Crystals of space group P-6m2: calculated mean nearest-neighbour distance, density and formation energy

Calculations with r2SCAN+rVV10 in VASP give the mean nearest-neighbour distance, density and formation energy listed below for 11 crystals of space group P-6m2.

```
crystal    mean nearest-neighbour distance (Å)  density (g/cm³)  formation energy (eV/atom)
BP                                       1.847              2.1                     −0.0800
B3PN2                                    1.608              2.2                     −0.1602
Al2SeS                                   2.377              2.9                     −0.9289
Ga2BrN                                   2.271              4.6                     −0.2843
CdSnSe2                                  2.668              4.7                     −0.3207
ZnGeN2                                   1.866              5.4                      0.5883
WMoS4                                    2.406              6.2                     −1.0180
MoSnSe4                                  2.637              6.3                     −0.3463
GeSn2C                                   2.485              6.5                      1.2265
Mo2Te2SeS                                2.592              6.9                     −0.5443
HfTeS                                    2.732              7.2                     −1.1671
```

The largest mean nearest-neighbour distance in the table belongs to HfTeS, at 2.732 Å, and the smallest to B3PN2, at 1.608 Å. As a general tendency, the mean nearest-neighbour distance is larger where the density is higher. An exception is found in GeSn2C and CdSnSe2: although the density of GeSn2C is higher (6.5 g/cm³ against 4.7 g/cm³), its mean nearest-neighbour distance is smaller than that of CdSnSe2 (2.485 Å against 2.668 Å).